## Point defects in crystals that contain indium: change in volume per atom and distance to the site's neighbours

Here are 18 point defects in crystals that contain indium, each with its change in volume per atom and distance to the site's neighbours. None of these numbers is measured. They come from PET-MAD-S 1.6 calculations that I ran in UPET.

\begin{tabular}{lrrrr}
\hline
crystal & crystal structure & defect & change in volume (\%) & mean distance to neighbours (Å) \\
\hline
In4Sb2AsP & R3m & 25\% Si, −0.5\% biaxial strain in the (0001) plane & -4.5 & 2.5989 \\
In2Pd3PCl & R3m & N-doped, cell of 28 atoms & -1.4 & 2.0092 \\
InAgS2 & Fdd2 & Zn-doped, −1\% biaxial strain in the (110) plane, cell of 32 atoms & -1.0 & 2.3769 \\
AlInAs2 & P-3m1 & Be-doped, cell of 36 atoms & -0.8 & 2.5681 \\
InAgSeO & I2\_12\_12\_1 & 25\% Hg & -0.5 & 2.3275 \\
Al3In3SbAs5 & Cm & 16.7\% Zn & -0.4 & 2.4752 \\
In5BiSb4 & R3m & Cd-doped, cell of 30 atoms & -0.3 & 2.8060 \\
InP & zinc blende & As-doped, cell of 32 atoms & -0.3 & 2.5129 \\
In2Au & antifluorite & Cd-doped, cell of 24 atoms & -0.3 & 2.8684 \\
In2CO & P-6m2 & N-doped, cell of 32 atoms & -0.2 & 2.3179 \\
Al3InAsN3 & P3m1 & Sn-doped, +3\% biaxial strain in the (0001) plane, cell of 32 atoms & -0.2 & 2.0923 \\
AlIn5Sb6 & Pmm2 & Sn-doped, cell of 24 atoms & 0.1 & 2.7331 \\
GaIn2P3 & P3m1 & Sn-doped, cell of 24 atoms & 0.1 & 2.5206 \\
GaInAsN & R3m & Hg-doped, cell of 28 atoms & 0.5 & 2.4353 \\
AlInP2 & R3m & 14.3\% Sn & 1.7 & 2.5505 \\
Sr2InPd2 & C2/c & 25\% Ag & 2.7 & 2.8567 \\
In2CS & P3m1 & As-doped, cell of 36 atoms & 2.9 & 2.5973 \\
GaInO3 & C2/m & 16.7\% F & 5.7 & 1.8575 \\
\hline
\end{tabular}

Of all the crystals in the table, Cd-doped In2Au has the largest distance to the site's neighbours, 2.8684 Å. The smallest distance to the site's neighbours, 1.8575 Å, belongs to GaInO3 with 16.7% F. Here the distance to the site's neighbours and the change in volume per atom appear to go their own ways. I find In4Sb2AsP with 25% Si and As-doped In2CS close in distance to the site's neighbours (2.5989 Å and 2.5973 Å) but well apart in change in volume per atom (-4.5 % and 2.9 %). The 3 crystals that contain oxygen average 2.1676 Å in distance to the site's neighbours. The remaining ones average 2.5334 Å.